## Computed work function and mean nearest-neighbour distance of films that contain palladium

Below are the work function and mean nearest-neighbour distance of 12 films that contain palladium. All values were calculated at the LDA level with GPAW.

| crystal | crystal structure | film | work function (eV) | mean nearest-neighbour distance (Å) |
|---|---|---|---|---|
| Rb2PdTe2(100) | Immm | 6.0 Å | 3.3 | 2.9127 |
| LaGa3Pd(100) | I-4m2 | 8.5 Å | 3.9 | 2.5919 |
| Li2AgPd(110) | Heusler | 8.4 Å | 3.9 | 2.5610 |
| ZnPd(11-20) | R-3m | 8.5 Å | 4.9 | 2.5184 |
| Al4Cu2AgPd(110) | – | 8 Å, Pd at the surface | 4.7 | 2.5175 |
| MnPdGe(10-10) | P-62m | 10.0 Å | 4.8 | 2.5039 |
| PdSe2(100) | Pa-3 | 9.3 Å | 5.0 | 2.4392 |
| CoPd(10-10) | P-3m1 | 4.5 Å | 5.3 | 2.4155 |
| NiPd(0001) | – | 8 Å, Pd at the surface | 5.5 | 2.4100 |
| NiPdSiGe(010) | Pmn2_1 | 16.6 Å | 5.0 | 2.3374 |
| NiPdSi2(010) | Pmn2_1 | 16.0 Å | 5.0 | 2.3117 |
| PdPtSe2S2(010) | P2_1/c | 8.3 Å | 5.4 | 2.2956 |

As a rule, though not without exceptions, a larger mean nearest-neighbour distance goes together with a smaller work function in this table. Compare CoPd(10-10) with NiPdSiGe(010). The mean nearest-neighbour distance is 2.4155 Å for CoPd(10-10) and 2.3374 Å for NiPdSiGe(010), so it is larger for CoPd(10-10), yet the work function of CoPd(10-10), 5.3 eV, is larger than the 5.0 eV of NiPdSiGe(010). The mean nearest-neighbour distance ranges from 2.2956 Å for PdPtSe2S2(010) to 2.9127 Å for Rb2PdTe2(100).